This table lists the c-axis thermal expansion coefficient at 300 K and elastic constant C44 of 9 crystals of three elements, as calculated with PET-OMAD-S in UPET.

| crystal | structure | c-axis thermal expansion coefficient at 300 K (×10⁻⁶/K) | C44 (GPa) |
|---|---|---|---|
| YCuO2 | P6_3/mmc | 11.61 | 37.3 |
| KNbO3 | R3m | 0.90 | 33.1 |
| Sr2CaBi2 | P-3m1 | -5.21 | 17.9 |
| GaAlN2 | P3m1 | 4.58 | 91.7 |
| Ga4SbAs3 | P3m1 | 8.89 | 28.1 |
| Al2CuPt | P-6m2 | 16.43 | 68.5 |
| HfTaC2 | P4/mmm | 5.89 | 128.0 |
| In4SbAs3 | P3m1 | 1.16 | 19.2 |
| KCuTe | P6_3/mmc | 51.66 | 12.7 |

In these data, elastic constant C44 and c-axis thermal expansion coefficient at 300 K do not appear to be related in any clear way. Of all entries, HfTaC2 has the highest elastic constant C44, at 128.0 GPa, and KCuTe the lowest, at 12.7 GPa.